## Calculated surface energy and net spin moment per atom of films with (001) faces that contain iron

For 9 films with (001) faces that contain iron, we collect here the surface energy and net spin moment per atom as calculated with PBE using VASP.

```
crystal,crystal structure,film,surface energy (J/m²),net moment per atom (μB)
KFeSe2(001),C2/c,7.8 Å,0.41,0.62
FeSb2(001),Pnnm,5.0 Å,0.82,0.55
FeGe(001),P2_13,7.0 Å,1.26,0.90
Fe2CoRh(001),Cmcm,6.2 Å,2.04,2.16
FeCoNi(001),P2/m,18.2 Å,2.35,1.69
Fe4Ni(001),I4/mmm,7.1 Å,2.48,2.35
Fe2Ni(001),I4/mmm,11.1 Å,2.49,1.99
Fe(001),bcc,11.3 Å,2.55,2.52
Fe4Co(001),I4/mmm,21.4 Å,2.62,2.43
```

The net spin moment per atom spans from 0.55 μB for FeSb2(001) up to 2.52 μB for Fe(001). The net spin moment per atom and the surface energy tend to rise together, with a larger net spin moment per atom generally accompanied by a higher surface energy. Still, there are departures from the trend, such as KFeSe2(001) and FeSb2(001). Here KFeSe2(001) has the larger net spin moment per atom, at 0.62 μB against 0.55 μB, while its surface energy is lower, at 0.41 J/m² against 0.82 J/m².